# Computed mean nearest-neighbour distance, maximum atomic spin moment and density of states near the Fermi level of films that contain silver

For 12 films that contain silver, I calculated the mean nearest-neighbour distance, maximum atomic spin moment and density of states near the Fermi level with PBE, using the unnamed code. The values are collected below.

| crystal | crystal structure | film | mean nearest-neighbour distance (Å) | max. spin moment of an atom (μB) | DOS within 0.2 eV of the Fermi level (states/eV per atom) |
|---|---|---|---|---|---|
| Ti3TlAg2Ge3(10-10) | – | 12 Å, Tl at the surface | 2.645 | 0.082 | 0.890 |
| Ti3ZnAg2Ge3(10-10) | – | 12 Å, Zn at the surface | 2.637 | 0.415 | 0.677 |
| TiAgGe(10-10) | – | 12 Å, Ag at the surface | 2.609 | 0.612 | 0.807 |
| Ti3Ag2PdGe3(10-10) | – | 12 Å, Pd at the surface | 2.565 | 0.622 | 0.770 |
| Ni2AgAu(010) | C2/m | 4.2 Å | 2.527 | 0.736 | 1.036 |
| Co5Ag2(0001) | – | 14 Å, Ag at the surface | 2.455 | 1.674 | 0.769 |
| Co2CuAg(110) | P4mm | 7.6 Å | 2.449 | 1.832 | 0.709 |
| CoAg(11-20) | – | 8 Å, Ag at the surface | 2.507 | 1.869 | 1.114 |
| Co3Ag2Pd(11-20) | – | 8 Å, Pd at the surface | 2.510 | 1.956 | 1.173 |
| Co3Ag2Ru(11-20) | – | 8 Å, Ru at the surface | 2.509 | 1.973 | 1.227 |
| Co3Ag2Rh(11-20) | – | 8 Å, Rh at the surface | 2.503 | 2.003 | 1.260 |
| GaCoAgO3(100) | Pmn2_1 | 4.0 Å | 1.956 | 2.345 | 0.371 |

The maximum atomic spin moment and the mean nearest-neighbour distance broadly move in opposite directions. Crystals with a larger maximum atomic spin moment mostly have a smaller mean nearest-neighbour distance. An exception is Co3Ag2Pd(11-20): its maximum atomic spin moment (1.956 μB) is larger than that of Co5Ag2(0001) (1.674 μB), yet its mean nearest-neighbour distance (2.510 Å) is larger than that of Co5Ag2(0001) (2.455 Å). A mean maximum atomic spin moment of 1.950 μB is found for the 7 crystals that contain cobalt, compared with 0.493 μB for the remainder. At the upper end of the maximum atomic spin moment values is GaCoAgO3(100) with 2.345 μB. At the lower end is Ti3TlAg2Ge3(10-10) with 0.082 μB.